**Calculated density and mean nearest-neighbour distance of crystals that contain aluminium**

The following table gives 11 crystals that contain aluminium together with their density and mean nearest-neighbour distance, as obtained from PBEsol+D3(BJ) calculations run in Quantum ESPRESSO.

| crystal | structure | density (g/cm³) | mean nearest-neighbour distance (Å) |
|---|---|---|---|
| AlPN2 | P-6m2 | 3.0 | 1.806 |
| GaAlP2 | P3m1 | 3.3 | 2.339 |
| Al2InP2N | P3m1 | 3.8 | 2.227 |
| Al4SeCN2 | I-42m | 3.7 | 1.985 |
| Al4CN2O | I-42m | 3.2 | 1.899 |
| GaAlN2 | P-4m2 | 4.8 | 1.899 |
| AlInAsP | Pmm2 | 4.4 | 2.427 |
| AlBP2 | P3m1 | 2.7 | 2.065 |
| Al2AsP | P3m1 | 3.1 | 2.374 |
| Al2GaP2N | P3m1 | 3.4 | 2.137 |
| Al2BP2N | P3m1 | 2.8 | 1.937 |

If you compare the density with the mean nearest-neighbour distance crystal by crystal, no clear trend appears.